# Calculated formation energy, density and volume per atom across crystals of three elements

The table lists the formation energy, density and volume per atom of 10 crystals of three elements, which we calculate with PBE in SIESTA 5.4.2.

| crystal | structure | formation energy (eV/atom) | density (g/cm³) | volume per atom (Å³) |
|---|---|---|---|---|
| AgAu2Pt | P2/m | -0.002 | 16.781 | 17.240 |
| Ti2Zn3Rh3 | Fmmm | -0.597 | 8.671 | 14.377 |
| HfAlC2 | P-6m2 | -0.042 | 7.020 | 13.572 |
| Ag2BrCl | P4/mmm | -0.385 | 6.341 | 21.675 |
| NaHgP | P4/nmm | -0.245 | 6.255 | 22.524 |
| AlIn2N3 | P3m1 | -0.425 | 5.706 | 14.484 |
| AlInSe3 | R3c | -0.658 | 5.240 | 24.002 |
| Ga4Sb3P | P-43m | -0.182 | 5.001 | 28.020 |
| Al3InP4 | R3m | -0.515 | 2.953 | 22.471 |
| Rb2HCl | P4/mbm | -1.179 | 2.916 | 29.523 |

- The density reaches its maximum for AgAu2Pt (16.781 g/cm³) and its minimum for Rb2HCl (2.916 g/cm³).
- A higher density tends to go with a smaller volume per atom in this set.
- AgAu2Pt and HfAlC2 run against this tendency: AgAu2Pt has the higher density of the two (16.781 g/cm³ against 7.020 g/cm³), yet its volume per atom, 17.240 Å³, is larger than that of HfAlC2, 13.572 Å³.
- The heavier atoms of AgAu2Pt explain why it is denser than HfAlC2 despite its larger volume per atom: the mean atomic mass is 174.2 u for AgAu2Pt and 57.4 u for HfAlC2.
- A density of 2.953 g/cm³ for Al3InP4 and 2.916 g/cm³ for Rb2HCl puts the two close together, but the volume per atom sets them apart: 22.471 Å³ against 29.523 Å³.

Volumes from PBE tend to come out slightly larger than measured ones, which makes the densities slightly too low.